### Table of band gaps for crystals that contain gallium

For 14 crystals that contain gallium I ran HSE06 calculations in the unnamed plane-wave code. The table shows the resulting band gaps. I took the crystal structures from an earlier relaxation with PBEsol and did not relax them again. The mean atomic mass in the table is taken from the formula and is not a calculation result.

| crystal | structure | band gap (eV) | mean atomic mass (u) |
|---|---|---|---|
| Ga2SbAs | F-43m | 0.17 | 84.0 |
| GaIn5SbP5 | P3m1 | 0.00 | 76.7 |
| GaIn5SbN5 | P3m1 | 0.00 | 69.6 |
| GaAgTeSe | I2_12_12_1 | 1.26 | 96.0 |
| Sc3GaN4 | C2/m | 1.64 | 32.6 |
| Al2GaN3 | P3m1 | 4.45 | 27.6 |
| ScAl2GaN4 | Cm | 3.28 | 28.1 |
| GaAlSb2 | P3m1 | 0.85 | 85.1 |
| Ga2HgSe2 | R-3m | 1.76 | 99.6 |
| InGaZnO4 | R3m | 2.97 | 44.8 |
| GaInN2 | P-3m1 | 1.51 | 53.1 |
| AlGaO3 | Cm | 5.04 | 28.9 |
| GaIn5SbAs5 | P3m1 | 0.00 | 95.0 |
| Ga2BiSb | R3m | 0.00 | 117.5 |

The band gap and the mean atomic mass run against each other fairly well: a larger band gap mostly means a lower mean atomic mass, with some exceptions. One case that doesn't fit is Ga2HgSe2 compared with GaIn5SbN5. The band gap of Ga2HgSe2 is 1.76 eV and that of GaIn5SbN5 is 0.00 eV, but the mean atomic mass of Ga2HgSe2 (99.6 u) is higher than the 69.6 u of GaIn5SbN5. Likewise, GaAgTeSe has a larger band gap than GaIn5SbP5 (1.26 eV compared with 0.00 eV), and still its mean atomic mass is higher, at 96.0 u compared with 76.7 u. I get a mean band gap of 0.17 eV for the 6 crystals that contain antimony and 2.74 eV for all others.